# Calculated formation energy, density and mean nearest-neighbour distance for crystals of space group Pmma

Let us work through a set of 15 crystals of space group Pmma. Their formation energy, density and mean nearest-neighbour distance were calculated with SevenNet at the SevenNet-l3i5 level and are listed below. Unlike the other columns, the mean atomic mass was not calculated with the method above but worked out from the formula.

```
crystal     mean atomic mass (u)  formation energy (eV/atom)  density (g/cm³)  mean nearest-neighbour distance (Å)
YScAl4                      40.3                     -0.5251              3.5                                2.866
HfNi2Si                     81.0                     -0.6435              9.9                                2.442
HfCoSi2                     73.4                     -0.4554              8.1                                2.435
HfNiSi2                     73.3                     -0.5452              8.2                                2.434
Si3Sn                       50.7                      0.1094              3.6                                2.444
TiPd                        77.1                     -0.5705              8.1                                2.745
Li2BiSbTe4                 106.9                     -0.4091              5.9                                2.969
Sr6GeSnO2                   74.9                     -1.4691              4.6                                2.736
CaPbO2                      69.8                     -1.9012              7.0                                2.322
Li2BiSbS4                   59.1                     -0.6488              4.5                                2.579
WGe                        128.2                      0.2856             13.9                                2.709
TiSiO4                      23.3                     -2.8932              1.9                                1.689
NbCd                       102.7                      0.2190              8.9                                2.845
MnCoTe2                     92.3                     -0.0245              8.8                                2.583
InCu3O2                     56.2                     -0.4570              6.1                                1.944
```

- If we sort by density, WGe comes out on top with 13.9 g/cm³ and TiSiO4 ends up last with 1.9 g/cm³.
- Now compare density with mean atomic mass. On the whole, the crystals with a higher density are also the ones whose mean atomic mass is higher.
- An exception appears with HfNiSi2 and Li2BiSbTe4. Although HfNiSi2 has the higher density (8.2 g/cm³ against 5.9 g/cm³), its mean atomic mass of 73.3 u is lower than the 106.9 u of Li2BiSbTe4.
- Why is Li2BiSbTe4 less dense than HfNiSi2 when its atoms are heavier? Its volume per atom of 29.994 Å³ is enough larger than the 14.876 Å³ of HfNiSi2 to outweigh the extra mass.
- The mean density is 4.9 g/cm³ for the 4 crystals that contain oxygen and 7.6 g/cm³ for those that do not.

As always with such calculations, they do not show whether all of these crystals can be made, and some have only been studied on paper.